We calculated the mean nearest-neighbour distance and Fermi velocity of 8 crystals that contain cadmium with r2SCAN, using VASP, and the results are collected in the table.

\begin{tabular}{lrrr}
\hline
crystal & structure & mean nearest-neighbour distance (Å) & mean Fermi velocity (×10⁵ m/s) \\
\hline
CdH2 & fluorite & 2.1929 & 4.32 \\
Mg2CdAg & Heusler & 2.9216 & 13.53 \\
Cd3Mo & Cu3Au type & 2.9810 & 3.78 \\
Li2CdAg & F-43m & 2.8281 & 9.66 \\
Al2Cd & I4/mmm & 2.8544 & 13.98 \\
CaCdPd2 & Heusler & 2.9093 & 7.45 \\
InCd3 & Cu3Au type & 3.1771 & 14.76 \\
SrCdHg2 & Heusler & 3.2440 & 8.85 \\
\hline
\end{tabular}

Between the mean nearest-neighbour distance and the Fermi velocity there is no clear relation in this table. The Fermi velocity spans from 3.78 ×10⁵ m/s for Cd3Mo up to 14.76 ×10⁵ m/s for InCd3.